For 21 crystals that contain hafnium I computed mean nearest-neighbour distance, maximum zone-centre phonon frequency without LO shift and minimum optical phonon frequency at the MACE-MPA-0 level in MACE. The table gives the values.

| crystal | structure | mean nearest-neighbour distance (Å) | max. phonon at Γ, no LO shift (cm⁻¹) | min. optical phonon at Γ (cm⁻¹) |
|---|---|---|---|---|
| HfTaNb2Si8 | Imm2 | 2.528 | 406 | 83 |
| HfTa2ZnO8 | P2 | 1.963 | 816 | 86 |
| MgHf4Al6Au | C2/m | 2.792 | 441 | 65 |
| YZr2Hf | P3m1 | 3.185 | 123 | 20 |
| HfCdSi2O7 | C2 | 1.733 | 1002 | 18 |
| ZrHf2Sn3N8 | P1 | 2.054 | 697 | 60 |
| HfTa3C4 | C2/m | 2.239 | 702 | 99 |
| HfSn2Pb3O9 | Cmmm | 2.201 | 746 | −127 |
| ZrHfTiO6 | Imm2 | 2.140 | 644 | −134 |
| HfSi2CO8 | P3 | 1.552 | 1215 | −120 |
| Hf3CrN4 | C2/m | 2.190 | 511 | 95 |
| Lu2Hf2O7 | Fd-3m | 2.115 | 800 | −34 |
| Hf2Cd3SnO9 | P3m1 | 2.096 | 811 | −237 |
| HfTa2NbCo6Ge2 | P3m1 | 2.498 | 319 | 63 |
| HfCrCN | P3m1 | 2.136 | 549 | 122 |
| Hf3MoSi4 | Pm | 2.532 | 367 | 85 |
| Zr3Hf2S10 | I4/mmm | 2.700 | 289 | −70 |
| HfVS4 | Pc | 2.437 | 333 | 65 |
| HfS | WC type | 2.607 | 272 | 241 |
| Mg2HfSnO6 | P4/mmm | 2.171 | 849 | −215 |
| Zr2HfS6 | P-3m1 | 2.584 | 328 | 42 |

The largest mean nearest-neighbour distance in the table belongs to YZr2Hf (3.185 Å), the smallest to HfSi2CO8 (1.552 Å). The mean nearest-neighbour distance and the maximum zone-centre phonon frequency without LO shift tend to move in opposite directions: a larger mean nearest-neighbour distance usually comes with a lower maximum zone-centre phonon frequency without LO shift. MgHf4Al6Au and HfTa2NbCo6Ge2 are an exception. MgHf4Al6Au has the larger mean nearest-neighbour distance (2.792 Å against 2.498 Å). Yet its maximum zone-centre phonon frequency without LO shift is higher, at 441 cm⁻¹ against 319 cm⁻¹. Any frequency below zero in the following table stands for an imaginary phonon mode. When I find one, I conclude that the structure is not stable in this form.